## Calculated band gap and mean nearest-neighbour distance of films with (11-20) faces

For 11 films with (11-20) faces, the table gives the band gap and mean nearest-neighbour distance as we calculate them with PBEsol, using VASP.

| crystal | crystal structure | film | band gap (eV) | mean nearest-neighbour distance (Å) |
|---|---|---|---|---|
| ZnHgSeS(11-20) | R3m | 6.0 Å | 1.38 | 2.3794 |
| ZnSiN2(11-20) | P3m1 | 6.1 Å | 1.32 | 1.7538 |
| Al5Sb3P2(11-20) | – | 11 Å, P at the surface | 1.29 | 2.4761 |
| Ga2In3Sb2As3(11-20) | R3m | 4.3 Å | 1.28 | 2.5446 |
| InAs(11-20) | wurtzite | 10.7 Å | 0.82 | 2.6190 |
| Si3C(11-20) | R3m | 4.9 Å | 0.00 | 1.9787 |
| Al2GaN3(11-20) | P-3m1 | 4.4 Å | 0.00 | 1.9949 |
| IrRu(11-20) | R-3m | 5.4 Å | 0.00 | 2.5360 |
| HfMoN2(11-20) | P-6m2 | 7.2 Å | 0.00 | 2.0373 |
| NiPdBi2(11-20) | P-3m1 | 6.3 Å | 0.00 | 2.6585 |
| Ti2O(11-20) | CdI2 type | 5.9 Å | 0.00 | 2.0002 |

We find no clear link between band gap and mean nearest-neighbour distance here.